Listed here are 10 crystals that contain scandium and their density, median optical transition energy, extinction coefficient at 589 nm and reflectance at 589 nm, each value calculated by VASP with r2SCAN.

<table>
<tr><th>crystal</th><th>structure</th><th>density (g/cm³)</th><th>median optical transition energy (eV)</th><th>extinction coefficient at 589 nm</th><th>reflectance at 589 nm (%)</th></tr>
<tr><td>ScGa3N4</td><td>P-43m</td><td>5.281</td><td>6.794</td><td>0.0</td><td>18.86</td></tr>
<tr><td>ScAg2SbS4</td><td>P2/m</td><td>5.215</td><td>3.310</td><td>1.8</td><td>43.16</td></tr>
<tr><td>LuScC3N6</td><td>Cm</td><td>4.444</td><td>6.836</td><td>0.0</td><td>17.45</td></tr>
<tr><td>Sc2In2As3F3</td><td>C2</td><td>4.549</td><td>3.041</td><td>1.4</td><td>37.08</td></tr>
<tr><td>ScN</td><td>zinc blende</td><td>3.361</td><td>6.101</td><td>0.0</td><td>21.20</td></tr>
<tr><td>Sc2Ge2O7</td><td>C2/m</td><td>4.175</td><td>9.232</td><td>0.0</td><td>9.86</td></tr>
<tr><td>ScB3N4</td><td>Amm2</td><td>3.388</td><td>6.332</td><td>0.1</td><td>19.13</td></tr>
<tr><td>Sc3Ga5N8</td><td>I-4m2</td><td>4.906</td><td>6.510</td><td>0.0</td><td>19.53</td></tr>
<tr><td>ScCuS2</td><td>I-42d</td><td>3.428</td><td>4.025</td><td>0.4</td><td>34.32</td></tr>
<tr><td>YScC3N6</td><td>Cm</td><td>3.229</td><td>6.705</td><td>0.0</td><td>17.12</td></tr>
</table>

- Crystals with a higher median optical transition energy mostly have a lower reflectance at 589 nm, with some exceptions.
- ScGa3N4 and YScC3N6 go against this: ScGa3N4 has the higher median optical transition energy (6.794 eV against 6.705 eV) but the higher reflectance at 589 nm (18.86 % against 17.12 %).
- For the 6 crystals that contain nitrogen, mean median optical transition energy is 6.546 eV. For all others it is 4.902 eV.